# Mean nearest-neighbour distance, Debye temperature and formation energy across crystals that contain scandium

Below are mean nearest-neighbour distance, Debye temperature and formation energy of 10 crystals that contain scandium. All values come from PET-MAD-S 1.6 calculations in UPET.

<table>
<tr><th>crystal</th><th>structure</th><th>mean nearest-neighbour distance (Å)</th><th>elastic Debye temperature (K)</th><th>formation energy (eV/atom)</th></tr>
<tr><td>Sc3In2N5</td><td>C2/m</td><td>2.245</td><td>650</td><td>−1.30</td></tr>
<tr><td>Sc2CN</td><td>P4/mmm</td><td>2.281</td><td>788</td><td>−1.25</td></tr>
<tr><td>Sc4Cu4Se7S</td><td>Imm2</td><td>2.428</td><td>192</td><td>−1.17</td></tr>
<tr><td>ScZn4</td><td>I4/mmm</td><td>2.484</td><td>283</td><td>−0.25</td></tr>
<tr><td>YScAl4N6</td><td>Pm</td><td>1.981</td><td>712</td><td>−1.47</td></tr>
<tr><td>Sc4ZnCdSe8</td><td>C2</td><td>2.535</td><td>171</td><td>−1.39</td></tr>
<tr><td>ScIrSi3</td><td>I4mm</td><td>2.440</td><td>311</td><td>−0.66</td></tr>
<tr><td>YScInN3</td><td>I4mm</td><td>2.257</td><td>596</td><td>−1.35</td></tr>
<tr><td>ScAlIn2N4</td><td>Pm</td><td>2.008</td><td>476</td><td>−0.89</td></tr>
<tr><td>Sc2AlGa3In2N8</td><td>C2/m</td><td>2.137</td><td>638</td><td>−0.74</td></tr>
</table>

Where the mean nearest-neighbour distance is larger, the Debye temperature is mostly lower. Sc2CN departs from this. Its mean nearest-neighbour distance is larger than that of ScAlIn2N4 (2.281 Å against 2.008 Å), yet its Debye temperature is higher (788 K against 476 K).